**Crystals of space group P4/mmm and their calculated longitudinal speed of sound and maximum zone-centre phonon frequency without LO shift**

We collect here the longitudinal speed of sound and maximum zone-centre phonon frequency without LO shift of 14 crystals of space group P4/mmm. Each value was computed with SevenNet-l3i5 using SevenNet.

```
crystal    longitudinal speed of sound (km/s)  max. phonon at Γ, no LO shift (cm⁻¹)
TaNbC2                                  6.945                                 528.2
NaLaRu2O6                               6.106                                 637.4
BaZr2PbO6                               6.073                                 704.6
ScVNi2                                  5.858                                 272.6
TiAl6W                                  5.765                                 350.7
Sr2HfPbO6                               5.599                                 716.6
NbTeF2                                  5.301                                 459.6
TiTaMo6                                 5.168                                 215.7
Ni5Pd2Pt                                4.868                                 224.0
NiPtRu2                                 4.830                                 200.5
NiRuGe2                                 4.520                                 198.0
GaAlSb2                                 3.865                                 172.2
CaCuSe2                                 3.764                                 199.4
CdPbSeS                                 3.640                                 157.9
```

Crystals with a higher maximum zone-centre phonon frequency without LO shift tend to have a higher longitudinal speed of sound. Sr2HfPbO6 runs against this tendency when compared with TaNbC2. Its maximum zone-centre phonon frequency without LO shift is higher, with 716.6 cm⁻¹ as opposed to 528.2 cm⁻¹. Its longitudinal speed of sound, however, is lower, with 5.599 km/s as opposed to 6.945 km/s. The longitudinal speed of sound ranges from 3.640 km/s for CdPbSeS to 6.945 km/s for TaNbC2.